For 16 crystals of space group P-6m2, the elastic constant C33 and formation energy were calculated with PBE+D3(BJ) in the unnamed plane-wave code and collected in the table below.

\begin{tabular}{lrr}
\hline
crystal & C33 (GPa) & formation energy (eV/atom) \\
\hline
TaMoSe4 & 48.55 & -0.7331 \\
ReMo3S8 & 65.74 & -0.8584 \\
GaInTeSe & 36.70 & -0.3931 \\
NbTeS & 71.07 & -0.7736 \\
NbTeSe & 74.60 & -0.6252 \\
GaInS2 & 38.30 & -0.6416 \\
WMo3S8 & 63.18 & -1.0022 \\
GaTlTeSe & 40.82 & -0.2229 \\
HfMoS4 & 54.68 & -1.1670 \\
TiTaSe4 & 63.09 & -0.9128 \\
WTeS & 69.89 & -0.4370 \\
ReW3Se8 & 68.36 & -0.4400 \\
CrMoS4 & 58.51 & -0.9055 \\
ScNbTe4 & 54.60 & -0.5846 \\
MoTeSe & 67.52 & -0.4463 \\
ScNbSe4 & 48.64 & -0.9205 \\
\hline
\end{tabular}

Knowing the formation energy of a crystal here gave no clear indication of its elastic constant C33. Of all entries, NbTeSe had the highest elastic constant C33, at 74.60 GPa, and GaInTeSe the lowest, at 36.70 GPa.